The following table gives distance to the site's neighbours and change in volume per atom for each of 12 point defects in crystals that contain oxygen, as calculated at the SevenNet-0 level in SevenNet.

| crystal | crystal structure | defect | mean distance to neighbours (Å) | change in volume (%) |
|---|---|---|---|---|
| BaZr2PbO6 | Pmm2 | Sr-doped, cell of 40 atoms | 2.98 | -0.485 |
| ReO3 | ReO3 type | Cl-doped, cell of 32 atoms | 2.23 | -0.084 |
| KPd2O3 | R-3m | Ba-doped, cell of 48 atoms | 2.71 | -0.056 |
| Mg2NbAlO6 | R3 | Fe-doped, cell of 40 atoms | 2.15 | 0.285 |
| CeRuPO | P4/nmm | 25% N | 2.31 | 0.288 |
| SrTi2PbO6 | P4mm | 25% Ta | 1.99 | 0.402 |
| AlInCdO4 | R3m | Hg-doped, +1.5% biaxial strain in the (0001) plane, cell of 28 atoms | 2.36 | 0.648 |
| WMoO6 | P4mm | 4.17% N | 1.76 | 0.654 |
| Ta3NbN4O4 | Cm | 12.5% C | 1.99 | 0.666 |
| MgO | rock salt | N-doped, cell of 32 atoms | 2.13 | 1.075 |
| MgGe2O5 | Pc | N-doped, cell of 32 atoms | 1.87 | 1.145 |
| Ba3V2O8 | R-3m | 12.5% P | 2.11 | 13.978 |

The distance to the site's neighbours and the change in volume per atom tend to move in opposite directions: a larger distance to the site's neighbours usually comes with a smaller change in volume per atom. An exception is found in Ba3V2O8 with 12.5% P and WMoO6 with 4.17% N. The distance to the site's neighbours is 2.11 Å for Ba3V2O8 with 12.5% P and 1.76 Å for WMoO6 with 4.17% N, so Ba3V2O8 with 12.5% P has the larger distance to the site's neighbours, while its change in volume per atom, 13.978 %, is larger than that of WMoO6 with 4.17% N, 0.654 %. A further exception appears for Hg-doped AlInCdO4 and Fe-doped Mg2NbAlO6. Here Hg-doped AlInCdO4 has a larger distance to the site's neighbours, 2.36 Å compared with 2.15 Å, but a change in volume per atom that is larger, 0.648 % compared with 0.285 %. Fe-doped Mg2NbAlO6 and Ba3V2O8 with 12.5% P have nearly the same distance to the site's neighbours (2.15 Å and 2.11 Å), but their change in volume per atom differs clearly: 0.285 % against 13.978 %.